Calculated lattice parameter a and formation energy for crystals of space group Fm-3m that contain oxygen

Each row below is one of 9 crystals of space group Fm-3m that contain oxygen, with its lattice parameter a and formation energy as calculated by MACE 0.3.16 using MACE-MPA-0+D3(BJ).

```
crystal	a (Å)	formation energy (eV/atom)
BaSrHf2O6	8.303	-3.615
La2ZrZnO6	8.111	-3.015
NaLiTa2O6	7.909	-2.794
Na2TaNbO6	7.952	-2.714
Sr2ZrPbO6	8.423	-2.654
ScTaPb2O6	8.166	-2.565
KLaSn2O6	8.132	-2.295
TiCd2SiO6	7.435	-2.235
K2NbBiO6	8.265	-2.001
```

If you compare lattice parameter a with formation energy row by row, no consistent trend shows up. The lattice parameter a spans from 7.435 Å for TiCd2SiO6 up to 8.423 Å for Sr2ZrPbO6. Similar lattice parameter a does not guarantee similar formation energy: BaSrHf2O6 has 8.303 Å and −3.615 eV/atom, while K2NbBiO6 has 8.265 Å and −2.001 eV/atom.